The minimum optical phonon frequency, maximum zone-centre phonon frequency without LO shift and volume per atom of 11 crystals that contain strontium appear in the table that follows. They come from calculations with PBE, carried out in VASP.

\begin{tabular}{lrrr}
\hline
crystal & min. optical phonon at Γ (cm⁻¹) & max. phonon at Γ, no LO shift (cm⁻¹) & volume per atom (Å³) \\
\hline
SrReH9 (P6\_3/mmc) & 50.65 & 2096.32 & 9.260 \\
SrBe3O4 (P-62c) & 95.02 & 958.85 & 10.425 \\
SrTiO3 (Imma) & -132.60 & 790.03 & 12.227 \\
SrTi2SnO6 (P4/mmm) & -172.89 & 696.84 & 12.276 \\
BaSrHfSnO6 (I-4) & -43.67 & 753.29 & 14.247 \\
Sr2TiPbO6 (Amm2) & 53.74 & 693.21 & 14.467 \\
SrCaO2 (R-3m) & 130.12 & 435.02 & 15.863 \\
Sr4N2O (I4/mmm) & -160.79 & 420.66 & 22.004 \\
Sr2NCl (R-3m) & 101.89 & 374.86 & 23.568 \\
SrAu2 (P6/mmm) & 48.09 & 114.78 & 26.185 \\
Sr4Sb2O (I4/mmm) & -45.32 & 284.32 & 31.147 \\
\hline
\end{tabular}

The highest maximum zone-centre phonon frequency without LO shift in the table belongs to SrReH9, at 2096.32 cm⁻¹, and the lowest to SrAu2, at 114.78 cm⁻¹. The volume per atom and the maximum zone-centre phonon frequency without LO shift broadly move in opposite directions: the crystals with a larger volume per atom are, for the most part, those with a lower maximum zone-centre phonon frequency without LO shift. Compare BaSrHfSnO6 with SrTi2SnO6. The volume per atom of BaSrHfSnO6 is larger (14.247 Å³ against 12.276 Å³), while its maximum zone-centre phonon frequency without LO shift is higher (753.29 cm⁻¹ against 696.84 cm⁻¹). If any of the tabulated phonon frequencies is negative, we conclude that the structure is not stable in this form, since a negative value here represents an imaginary frequency.